Here we collect 6 films that contain oxygen and list their ionisation energy, electron affinity and band gap. All values were calculated with r2SCAN+D3(BJ)-ATM, using the unnamed plane-wave code. Before these calculations, the structures had been relaxed with PBEsol, which is not the method used for the values here.

| crystal | crystal structure | film | ionisation energy (eV) | electron affinity (eV) | band gap (eV) |
|---|---|---|---|---|---|
| TiVO4(100) | P-42_1m | 9.1 Å | 5.773 | 5.5 | 0.3 |
| SnSiO4(100) | P-42_1m | 8.9 Å | 8.006 | 5.4 | 2.6 |
| Gd2SeO2(0001) | – | 12 Å, Se at the surface | 6.642 | 5.4 | 1.2 |
| BaScIO2(100) | Cmcm | 12.1 Å | 6.284 | 4.2 | 2.1 |
| AlAsN2O(010) | Cc | 11.6 Å | 6.623 | 4.0 | 2.6 |
| Gd2O3(0001) | – | 12 Å, O at the surface | 6.104 | 1.9 | 4.2 |

In most cases, going to a crystal with a larger electron affinity brings a smaller band gap. A counterexample is SnSiO4(100), which has a larger electron affinity than BaScIO2(100) (5.4 eV against 4.2 eV) and still a band gap that is larger (2.6 eV against 2.1 eV).